The following data cover 21 crystals of four elements. For each crystal they give the shear modulus, longitudinal speed of sound, density and formation energy, calculated with SevenNet-l3i5 in SevenNet.

| crystal | shear modulus (GPa) | longitudinal speed of sound (km/s) | density (g/cm³) | formation energy (eV/atom) |
|---|---|---|---|---|
| Ba6GaBiO2 (P4/mmm) | 13 | 2.9 | 5.541 | −1.38 |
| Ga3In3Te5Se (Pm) | 19 | 3.2 | 6.237 | −0.27 |
| Cs2HgPbF6 (P4/mmm) | 17 | 3.4 | 5.938 | −2.31 |
| K2Mg2SbAs (Imma) | 12 | 3.6 | 2.939 | −0.64 |
| In6As4PN (Pmm2) | 25 | 3.9 | 5.447 | −0.12 |
| SiGeP2O (Cc) | 22 | 4.1 | 3.250 | −0.59 |
| LaLuTa2O8 (P2) | 40 | 4.3 | 8.373 | −3.25 |
| Hf2Co4SiGe3 (Amm2) | 40 | 4.7 | 9.734 | −0.55 |
| Al3Ga3As5P (Cm) | 32 | 5.1 | 4.160 | −0.44 |
| BaTaAsO2 (P4/mmm) | 66 | 5.3 | 7.870 | −1.80 |
| Hf2Co4Si3Ge (Amm2) | 54 | 5.3 | 9.111 | −0.71 |
| Mg2GeSnS6 (R3) | 25 | 5.3 | 3.509 | −0.67 |
| YGa2InO6 (Cm) | 52 | 5.6 | 5.696 | −2.10 |
| ZrHf3Zn4O12 (R3) | 69 | 5.6 | 7.496 | −2.60 |
| Zn2Fe3Co3C2 (P4mm) | 52 | 5.8 | 7.796 | −0.06 |
| SrHf2SnO6 (P4/mmm) | 80 | 5.9 | 7.705 | −2.89 |
| Al4CoNiRh2 (I4mm) | 52 | 6.0 | 6.966 | −0.88 |
| Na2TaSbO6 (R-3) | 75 | 6.3 | 6.128 | −2.12 |
| Ba3Zr2SnO9 (Cmmm) | 89 | 6.5 | 6.263 | −2.90 |
| SiGe3N4O2 (P1) | 62 | 6.6 | 4.068 | −0.83 |
| Mg2Si2GeO8 (C2/m) | 70 | 7.5 | 3.601 | −2.43 |

The data show a tendency for the shear modulus and the longitudinal speed of sound to move together. A crystal with a higher shear modulus mostly has a higher longitudinal speed of sound. BaTaAsO2 runs against this tendency when compared with Zn2Fe3Co3C2. Its shear modulus is higher, with 66 GPa as opposed to 52 GPa. Its longitudinal speed of sound, however, is lower, with 5.3 km/s as opposed to 5.8 km/s. SrHf2SnO6 likewise breaks the pattern relative to SiGe3N4O2. It has the higher shear modulus of the two, 80 GPa compared with 62 GPa. Its longitudinal speed of sound is nonetheless lower, 5.9 km/s compared with 6.6 km/s. The shear modulus is almost identical for ZrHf3Zn4O12 (69 GPa) and Mg2Si2GeO8 (70 GPa). The longitudinal speed of sound, by contrast, is 5.6 km/s for ZrHf3Zn4O12 and 7.5 km/s for Mg2Si2GeO8.